Using HSE06 as implemented in the unnamed plane-wave code, we computed the maximum gap near the Fermi level, change in volume per atom and distance to the site's neighbours of 10 indium-doped crystals that contain sulfur. The table below summarizes these values.

```
crystal,crystal structure,defect,max. gap near the Fermi level (eV),change in volume (%),mean distance to neighbours (Å)
AlAg2BS4,I-4,"In-doped, cell of 40 atoms",3.0,4.144,2.4312
BaBBiS4,P-1,"In-doped, cell of 42 atoms",2.5,2.854,2.4442
ZnCu2GeS4,Pmn2_1,"In-doped, cell of 32 atoms",1.7,1.671,2.4457
GeS2,I-42d,"In-doped, cell of 48 atoms",3.4,0.758,2.4578
AgGaS2,I-42d,"In-doped, cell of 32 atoms",2.1,1.668,2.4603
Zn3Cd2Se4S,R3m,"In-doped, cell of 40 atoms",1.4,0.995,2.5943
TiS2,I4_1/amd,"In-doped, cell of 24 atoms",0.4,2.495,2.6026
ZnAg2SiS4,Pc,"In-doped, cell of 32 atoms",1.5,2.375,2.6386
ZnCu2SiS4,Pmn2_1,"In-doped, cell of 32 atoms",1.0,2.652,2.6447
MgPb5Se4S2,C2/m,"In-doped, cell of 48 atoms",0.7,-0.506,3.0135
```

- The maximum gap near the Fermi level ranges from 0.4 eV for In-doped TiS2 up to 3.4 eV for In-doped GeS2.
- As a rule, though not without exceptions, a larger maximum gap near the Fermi level goes along with a smaller distance to the site's neighbours in this set.
- Compare In-doped GeS2 with In-doped BaBBiS4. The maximum gap near the Fermi level is larger for In-doped GeS2 (3.4 eV against 2.5 eV), but the distance to the site's neighbours of In-doped GeS2 is larger (2.4578 Å against 2.4442 Å).